The table lists Poisson's ratio and elastic constant C44 for 11 crystals of three elements. All values were calculated with PBEsol in the unnamed code.

```
crystal,Poisson's ratio,C44 (GPa)
ScHfAl (P4/nmm),0.366,10.5
Mg3ZnAg2 (P6_3/mmc),0.301,27.5
HfZn3Al3 (R-3m),0.245,40.6
BaAl3Cu (I4mm),0.254,51.2
PtIrMo6 (Pm-3),0.349,67.0
PaYO4 (I4_1/amd),0.314,67.7
NbNiSi (half-Heusler),0.322,80.5
Ti2InGe (P6_3/mmc),0.289,81.3
Mg2TiO4 (spinel),0.280,92.7
ZrV2C3 (I4/mmm),0.223,161.1
W2SiB (P-6m2),0.352,204.8
```

Poisson's ratio and elastic constant C44 do not follow each other in any clear way in this set. Of all the crystals here, W2SiB has the highest elastic constant C44. Its value is 204.8 GPa. The lowest elastic constant C44 is that of ScHfAl, 10.5 GPa. Compare PtIrMo6 with W2SiB. Their Poisson's ratio values, 0.349 and 0.352, nearly match. Their elastic constant C44 values, 67.0 GPa and 204.8 GPa, clearly do not. A mean elastic constant C44 of 34.1 GPa holds for the 3 crystals that contain aluminium. The remaining crystals average 97.8 GPa.